Gallium vacancies: outward shift of the neighbours and maximum shift of a host atom

Below are the outward shift of the neighbours and maximum shift of a host atom of 20 gallium vacancies, all computed with PBEsol using VASP 6.6.1.

```
crystal     crystal structure                                       defect  mean outward shift of neighbours (Å)  max. shift of a host atom (Å)
AlGa4As5                  R3m   Ga vacancy (site 1 of 4), cell of 29 atoms                                 -0.29                           0.33
Al6Ga                    C2/m                 Ga vacancy, cell of 34 atoms                                 -0.07                           0.17
GaAlP2                     Cm   Ga vacancy (site 2 of 2), cell of 31 atoms                                 -0.17                           0.21
LaGa2                  P6/mmm                 Ga vacancy, cell of 23 atoms                                 -0.06                           0.06
Ga2In3AsP4                R3m   Ga vacancy (next to 4 P), cell of 29 atoms                                 -0.17                           0.59
Mg2GaNi3                 R-3m                 Ga vacancy, cell of 23 atoms                                 -0.02                           0.07
Ga3InAsP3                  Cm   Ga vacancy (site 3 of 3), cell of 31 atoms                                 -0.22                           0.28
Al2GaBP3N                Amm2                 Ga vacancy, cell of 31 atoms                                  0.28                           0.52
AlGa4Sb5                  R3m   Ga vacancy (site 2 of 4), cell of 29 atoms                                 -0.34                           0.40
Ga5SbAsP3                 R3m   Ga vacancy (site 5 of 5), cell of 29 atoms                                 -0.50                           2.03
AlGaIn2Sb4                R3m                 Ga vacancy, cell of 31 atoms                                 -0.33                           0.81
GaMo3                   Pm-3n                 Ga vacancy, cell of 31 atoms                                 -0.05                           0.05
GaInAsP            I2_12_12_1                 Ga vacancy, cell of 31 atoms                                 -0.24                           0.39
GaInP2                    R3m                 Ga vacancy, cell of 27 atoms                                 -0.66                           2.21
AlGaInSb3                P3m1                 Ga vacancy, cell of 23 atoms                                 -0.28                           0.38
Ga2O3                    Ia-3   Ga vacancy (site 1 of 2), cell of 39 atoms                                  0.13                           0.20
GaAlN2                     Cm   Ga vacancy (site 1 of 3), cell of 23 atoms                                  0.17                           0.21
Ga2InSb3                I-4m2                 Ga vacancy, cell of 29 atoms                                 -0.38                           0.45
Ga5SbAs2P2                R3m   Ga vacancy (next to 4 P), cell of 29 atoms                                 -0.12                           0.32
Ga5As3N2                 Imm2  Ga vacancy (next to 4 As), cell of 29 atoms                                 -0.42                           0.49
```

The outward shift of the neighbours ranges from -0.66 Å for the Ga vacancy in GaInP2 to 0.28 Å for the Ga vacancy in Al2GaBP3N. Crystals with a larger maximum shift of a host atom mostly have a smaller outward shift of the neighbours.

The Ga vacancy in Al2GaBP3N goes against this: its maximum shift of a host atom is larger than that of the Ga vacancy in GaAlP2 (0.52 Å against 0.21 Å), yet its outward shift of the neighbours is larger (0.28 Å against -0.17 Å). Averaged over the 3 crystals that contain nitrogen, the outward shift of the neighbours is 0.01 Å. For the others it is -0.22 Å.